Calculations with G0W0@PBE, carried out in VASP, yielded the minimum direct gaps of the 15 crystals of space group I4/mmm shown in the table. The structures used had been relaxed beforehand with PBE. The mean atomic mass follows from the composition and is therefore not a calculated result.

| crystal | mean atomic mass (u) | minimum direct gap (eV) |
|---|---|---|
| CaO2 | 24 | 5.6 |
| Ca2SiO4 | 25 | 7.4 |
| Sc2SO2 | 31 | 3.8 |
| K2NaCl3 | 35 | 7.7 |
| SrC2 | 37 | 4.4 |
| SrO2 | 40 | 5.2 |
| Sr2TiO4 | 41 | 4.0 |
| SrLi2Ta2O7 | 48 | 4.2 |
| Sr2SnO4 | 51 | 4.6 |
| Ba2ZrO4 | 61 | 4.8 |
| SiPb2O4 | 72 | 2.8 |
| Ba2HfO4 | 74 | 4.9 |
| Ba2PbO4 | 78 | 2.2 |
| Al2Os | 81 | 1.7 |
| Bi2SeO2 | 106 | 1.8 |

A general tendency is observed for the mean atomic mass to fall as the minimum direct gap rises. An exception is formed by Ba2HfO4 and Sc2SO2: Ba2HfO4 has the larger minimum direct gap (4.9 eV against 3.8 eV), yet its mean atomic mass is higher (74 u against 31 u). Likewise, Ba2ZrO4 is found to have a larger minimum direct gap than Sr2TiO4, 4.8 eV as opposed to 4.0 eV, while its mean atomic mass is nevertheless higher, with 61 u for Ba2ZrO4 and 41 u for Sr2TiO4.